## Results for crystals that contain phosphorus: maximum zone-centre phonon frequency without LO shift, elastic constant C11 and shear modulus

Using CP2K with PBE+D4, we computed the maximum zone-centre phonon frequency without LO shift, elastic constant C11 and shear modulus of 8 crystals that contain phosphorus. The table gives the values.

| crystal | structure | max. phonon at Γ, no LO shift (cm⁻¹) | C11 (GPa) | shear modulus (GPa) |
|---|---|---|---|---|
| GaBP2 | R3m | 733 | 211 | 83.62 |
| Al3AsP2 | I-4m2 | 448 | 154 | 46.12 |
| Al2AsP | R3m | 425 | 149 | 44.97 |
| AlIn2Sb2P | P3m1 | 414 | 88 | 24.45 |
| In3AsP2 | I-4m2 | 318 | 107 | 29.09 |
| In3SbP2 | P3m1 | 312 | 91 | 24.34 |
| In4SbAsP2 | P-4m2 | 305 | 92 | 25.07 |
| InP | zinc blende | 297 | 92 | 31.06 |

On the whole, the elastic constant C11 tended to be higher where the maximum zone-centre phonon frequency without LO shift was higher. The trend did not hold for AlIn2Sb2P and In4SbAsP2: AlIn2Sb2P had the higher maximum zone-centre phonon frequency without LO shift (414 cm⁻¹, against 305 cm⁻¹ for In4SbAsP2), but its elastic constant C11, 88 GPa, was lower than that of In4SbAsP2, 92 GPa. The highest maximum zone-centre phonon frequency without LO shift in the table was found for GaBP2, at 733 cm⁻¹. The lowest maximum zone-centre phonon frequency without LO shift was that of InP, at 297 cm⁻¹. We split the table into the 5 crystals that contain indium and the rest. Their mean maximum zone-centre phonon frequencies without LO shift were 329 cm⁻¹ and 535 cm⁻¹.